Sheets that contain zirconium: minimum direct gap and effective electron mass

Listed here are 8 sheets that contain zirconium together with their minimum direct gap and effective electron mass, each obtained from a GLLB-SC calculation in GPAW 26.7.0. Before these calculations, each structure was relaxed with PBE+D3(BJ).

| crystal | form | minimum direct gap (eV) | electron mass (mₑ) |
|---|---|---|---|
| ZrBrN | 2 layers | 3.515 | 0.40 |
| ZrHfSe2S2 | single layer | 1.464 | 0.42 |
| Zr2PtSnS8 | single layer | 1.904 | 0.43 |
| ZrSeS | single layer | 2.192 | 0.45 |
| ZrHf3S8 | 2 layers | 2.171 | 0.48 |
| ZrGeTe4 | single layer | 1.250 | 0.49 |
| ZrS2 | 3 layers | 2.792 | 0.54 |
| ZrHfO4 | 2 layers | 7.611 | 1.64 |

Of the crystals in the table, ZrHfO4 has the largest effective electron mass, at 1.64 mₑ, and ZrBrN has the smallest, at 0.40 mₑ. No consistent pattern links the minimum direct gap to the effective electron mass among these crystals. Averaged over the 3 crystals that contain hafnium, the effective electron mass is 0.85 mₑ, against 0.46 mₑ for the rest.